# Results for films that contain yttrium: minimum direct gap and surface energy

For 9 films that contain yttrium, the minimum direct gap and surface energy were calculated with PBE using Quantum ESPRESSO, and the results are gathered in the following table.

| crystal | crystal structure | film | minimum direct gap (eV) | surface energy (J/m²) |
|---|---|---|---|---|
| Y2Cl3(010) | C2/m | 7.7 Å | 0.2 | 0.58 |
| YClO(100) | P4/nmm | 7.8 Å | 4.7 | 0.63 |
| YInP2(11-20) | R-3m | 4.0 Å | 1.1 | 0.64 |
| YSc2InN4(100) | I-4m2 | 9.4 Å | 0.9 | 0.89 |
| NaYS2(11-20) | R-3m | 6.0 Å | 1.7 | 0.90 |
| Y2Sc3N5(010) | Immm | 4.7 Å | 0.6 | 0.97 |
| YTaO4(100) | P2_1 | 10.3 Å | 3.1 | 1.01 |
| YSc5N6(100) | C2/m | 6.9 Å | 0.2 | 1.33 |
| YSc2AlN4(010) | C2/m | 6.4 Å | 1.0 | 1.93 |

Within this set, YSc2AlN4(010) has the highest surface energy, at 1.93 J/m², whereas Y2Cl3(010) has the lowest surface energy, at 0.58 J/m². For the crystals considered here, knowing the minimum direct gap says little about the surface energy, as no consistent relation between them can be seen. For the 4 crystals that contain scandium, the surface energy averages 1.28 J/m², whereas for the remaining crystals it averages 0.75 J/m².